Net spin moment per atom and band gap on the k-point mesh of crystals of four elements

Listed here are 8 crystals of four elements together with their net spin moment per atom and band gap on the k-point mesh, which were obtained from r2SCAN calculations in VASP 6.6.1. Structural relaxation had been carried out separately with PBE+U, prior to the calculations reported here. Zero stands for any gap under 0.1 eV.

| crystal | net moment per atom (μB) | gap on the k-point mesh (eV) |
|---|---|---|
| SrV3Mn4O12 (R-3) | 1.1 | 0.00 |
| MnCr3Ag2O8 (R3m) | 0.8 | 0.00 |
| Sr2VCrO5 (Ima2) | 0.6 | 0.00 |
| Cs4FeGe2O7 (P-1) | 0.3 | 1.85 |
| BaVAgF6 (P-31c) | 0.2 | 1.12 |
| Ba5Nb2V2O15 (P-3m1) | 0.0 | 2.69 |
| CsNaMnO3 (Cmcm) | 0.0 | 1.12 |
| CaNi2B2O7 (R-3c) | 0.0 | 1.16 |

In most cases, a larger band gap on the k-point mesh goes together with a smaller net spin moment per atom. This does not hold for Cs4FeGe2O7 compared with CsNaMnO3. With a larger band gap on the k-point mesh, 1.85 eV versus 1.12 eV, Cs4FeGe2O7 nonetheless has a larger net spin moment per atom, 0.3 μB versus 0.0 μB. The 3 crystals that contain manganese have a mean net spin moment per atom of 0.6 μB, compared with 0.2 μB for the rest.